### Crystals with the fluorite structure and their Fermi velocity and density of states near the Fermi level

This table contains 7 crystals with the fluorite structure. Their Fermi velocity and density of states near the Fermi level were computed with PBE in FLEUR. Before the present calculations, all structures had been relaxed using PBEsol. The mean atomic mass listed in the table is obtained from the formula alone.

| crystal | mean Fermi velocity (×10⁵ m/s) | mean atomic mass (u) | DOS within 0.2 eV of the Fermi level (states/eV per atom) |
|---|---|---|---|
| ZrBr2 | 1.6 | 83.7 | 1.992 |
| TiH2 | 1.9 | 16.6 | 0.566 |
| HfH2 | 2.9 | 60.2 | 0.400 |
| ZrH2 | 2.6 | 31.1 | 0.457 |
| AuGe2 | 8.6 | 114.1 | 0.515 |
| CoSi2 | 7.5 | 38.4 | 0.339 |
| LiGa2 | 12.0 | 48.8 | 0.361 |

As a rule, crystals whose density of states near the Fermi level is higher have a lower Fermi velocity. The tendency is not followed by AuGe2 and HfH2. Although the density of states near the Fermi level of AuGe2 is higher (0.515 states/eV per atom against 0.400 states/eV per atom), its Fermi velocity is higher than that of HfH2 (8.6 ×10⁵ m/s against 2.9 ×10⁵ m/s). The 3 crystals that contain hydrogen have a mean Fermi velocity of 2.5 ×10⁵ m/s, against 7.4 ×10⁵ m/s for the remaining ones.